### Effective hole mass and lattice parameter a in crystals of space group Pm-3m, calculated values

Below are 6 crystals of space group Pm-3m. The columns give their effective hole mass and lattice parameter a. These values come from PBE+D4 calculations in CP2K. The column for mean atomic mass needs no calculation. It follows directly from the formula.

| crystal | hole mass (mₑ) | a (Å) | mean atomic mass (u) |
|---|---|---|---|
| CsRb3H4 | 0.782 | 6.0749 | 49.2 |
| RbNa3Br4 | 1.126 | 6.3465 | 59.3 |
| Rb3NaBr4 | 1.367 | 6.8036 | 74.9 |
| KAg3Cl4 | 0.842 | 5.7147 | 63.1 |
| Ca3SbN | 0.143 | 4.8467 | 51.2 |
| Cs3RbH4 | 0.637 | 6.2459 | 61.0 |

Rb3NaBr4 has the largest effective hole mass in the table, at 1.367 mₑ. Ca3SbN has the smallest, at 0.143 mₑ. Crystals with a larger effective hole mass mostly have a larger lattice parameter a as well. This is a tendency, not a strict rule. KAg3Cl4 and Cs3RbH4 go against this tendency. KAg3Cl4 has the larger effective hole mass, 0.842 mₑ against 0.637 mₑ. Yet its lattice parameter a is smaller, 5.7147 Å against 6.2459 Å.